**Density and volume per atom of crystals that contain niobium**

We calculate the density and volume per atom of 7 crystals that contain niobium with PBEsol in VASP and collect the values in the table below.

```
crystal,structure,density (g/cm³),volume per atom (Å³)
NbCu3Se4,I-42m,5.860,21.2
ErNbO4,I-4m2,6.236,14.4
NbBiO4,Pmn2_1,7.298,13.9
Zr4Nb2C3N3,P3m1,7.412,11.7
TiNb6N7,R-3m,8.079,10.3
ZrNb2N3,C2/m,8.100,10.9
Nb4MoN5,Immm,8.590,10.4
```

The density peaks at 8.590 g/cm³ for Nb4MoN5 and bottoms out at 5.860 g/cm³ for NbCu3Se4. A larger volume per atom tends to go with a lower density. Compare ZrNb2N3 with TiNb6N7: ZrNb2N3 has the larger volume per atom (10.9 Å³ versus 10.3 Å³) but the higher density (8.100 g/cm³ versus 8.079 g/cm³). We split the table: the 4 crystals that contain nitrogen average 8.045 g/cm³ in density, the others 6.465 g/cm³.